**Crystals that contain niobium: mean nearest-neighbour distance, density and minimum optical phonon frequency**

Calculations with PBE in SIESTA give the mean nearest-neighbour distance, density and minimum optical phonon frequency of the 9 crystals that contain niobium shown in the table.

| crystal | structure | mean nearest-neighbour distance (Å) | density (g/cm³) | min. optical phonon at Γ (cm⁻¹) |
|---|---|---|---|---|
| NbPS4 | I-4 | 2.208 | 2.70 | 96 |
| KNbH3 | cubic perovskite | 2.160 | 3.53 | 177 |
| KNbSe3 | R3m | 2.652 | 4.35 | 41 |
| NbAl3 | I4/mmm | 2.727 | 4.49 | 161 |
| K2NbBiO6 | Fm-3m | 2.202 | 5.47 | -44 |
| NbP | WC type | 2.550 | 6.38 | 320 |
| Sr2HfNbO6 | P4/mmm | 2.209 | 6.52 | -126 |
| NbMoN2 | Pmm2 | 2.211 | 8.51 | 189 |
| NbAlW | P-6m2 | 2.696 | 9.91 | -215 |

Knowing the density of a crystal in this table says little about its minimum optical phonon frequency. The minimum optical phonon frequency is highest for NbP and lowest for NbAlW, at 320 cm⁻¹ and -215 cm⁻¹ respectively.

Negative entries in the phonon table are to be read as imaginary frequencies. An imaginary frequency indicates that the structure, as given, is not stable.